Here are 13 crystals that contain tantalum with their formation energy and mean nearest-neighbour distance. The values come from PBE+D3(BJ) calculations run in GPAW 26.7.0.

\begin{tabular}{lrr}
\hline
crystal & formation energy (eV/atom) & mean nearest-neighbour distance (Å) \\
\hline
TaPtSe4 (P2/m) & -0.44 & 2.556 \\
TaSnTe2S2 (P-6m2) & -0.55 & 2.879 \\
TaMo2SnSe6S2 (P-6m2) & -0.57 & 2.574 \\
TaSn2S6 (P-3m1) & -0.72 & 2.537 \\
Ta2Se3S2 (C2/m) & -0.72 & 2.466 \\
TaVSe4 (P-6m2) & -0.74 & 2.541 \\
Ta2Re2SeS7 (P3m1) & -0.76 & 2.436 \\
TaSe2 (R-3m) & -0.79 & 2.595 \\
TaW3Se4S4 (P-6m2) & -0.81 & 2.486 \\
TaAsF (P3m1) & -1.01 & 2.414 \\
TaW3S8 (Pmm2) & -1.01 & 2.416 \\
TaMoS4 (P-3m1) & -1.08 & 2.434 \\
HfTaSnS6 (P3m1) & -1.11 & 2.526 \\
\hline
\end{tabular}

TaPtSe4 has the highest formation energy in the table at -0.44 eV/atom, and HfTaSnS6 the lowest at -1.11 eV/atom. Crystals with a larger mean nearest-neighbour distance mostly have a higher formation energy as well, though not in every case. Compare TaSe2 and TaSn2S6: TaSe2 has a mean nearest-neighbour distance of 2.595 Å and TaSn2S6 one of 2.537 Å, so TaSe2 has the larger mean nearest-neighbour distance. Its formation energy is lower, though: -0.79 eV/atom for TaSe2, -0.72 eV/atom for TaSn2S6. The same thing happens with HfTaSnS6 and Ta2Re2SeS7. With 2.526 Å, HfTaSnS6 has the larger mean nearest-neighbour distance (against 2.436 Å for Ta2Re2SeS7), but its formation energy is lower: -1.11 eV/atom against -0.76 eV/atom. Averaged over the 7 crystals that contain selenium, the formation energy is -0.69 eV/atom. For the rest it is -0.91 eV/atom.